## Exercise: minimum direct gap and electron affinity of films that contain oxygen

The minimum direct gap and electron affinity of 6 films that contain oxygen are given below. These values come from calculations with HSE12 in VASP. All crystal structures had been optimized with HSE06 before the calculations.

```
crystal          crystal structure    film  minimum direct gap (eV)  electron affinity (eV)
GaHO2(010)                    Pnma   7.4 Å                    4.895                    3.16
HfO2(110)                   P2_1/c  10.8 Å                    5.704                    1.44
TaNO(110)                   P2_1/c   3.5 Å                    3.269                    3.39
SnO2(101)                   rutile  10.7 Å                    2.745                    5.91
Li3AlGa2O6(010)                 Cm  13.8 Å                    3.777                    3.48
SrO2(100)                     Cmcm  10.3 Å                    4.435                    0.99
```

For SnO2(101) the electron affinity is 5.91 eV, the largest value in the table. For SrO2(100) it is 0.99 eV, the smallest value. The minimum direct gap and the electron affinity are roughly opposed here. A larger minimum direct gap generally comes with a smaller electron affinity. An example against the trend is GaHO2(010) compared with SrO2(100). With 4.895 eV against 4.435 eV, GaHO2(010) has the larger minimum direct gap. Its electron affinity, however, is larger: 3.16 eV against 0.99 eV.